The maximum zone-centre phonon frequency without LO shift, bulk modulus and longitudinal speed of sound in this table come from MACE-MPA-0 calculations in MACE and cover 15 crystals of space group Pmc2_1 that contain oxygen.

\begin{tabular}{lrrr}
\hline
crystal & max. phonon at Γ, no LO shift (cm⁻¹) & bulk modulus (GPa) & longitudinal speed of sound (km/s) \\
\hline
TiSiO4 & 1068.04 & 13.3 & 4.309 \\
TaGaO4 & 756.19 & 78.6 & 4.460 \\
YNbO4 & 719.52 & 120.0 & 5.995 \\
LuNbO4 & 710.32 & 135.9 & 5.428 \\
ScNbO4 & 706.15 & 146.4 & 7.024 \\
ZrGeO4 & 674.49 & 111.8 & 5.853 \\
SrSc2HfO6 & 658.38 & 156.5 & 6.448 \\
AlCdNO & 652.07 & 124.9 & 5.916 \\
SrSc2ZrO6 & 649.39 & 156.4 & 7.200 \\
SrSc2NbO6 & 635.96 & 150.9 & 6.808 \\
AlCoNO & 631.09 & 122.3 & 6.531 \\
InAgSnO4 & 576.70 & 97.7 & 4.180 \\
Mg2AgBiO4 & 562.00 & 85.3 & 4.261 \\
ZrNbO4 & 561.92 & 141.3 & 6.117 \\
Zn2AgBiO4 & 516.04 & 70.2 & 3.472 \\
\hline
\end{tabular}

The highest maximum zone-centre phonon frequency without LO shift in the table belongs to TiSiO4 (1068.04 cm⁻¹), the lowest to Zn2AgBiO4 (516.04 cm⁻¹). I see no clear relation between maximum zone-centre phonon frequency without LO shift and longitudinal speed of sound in this table.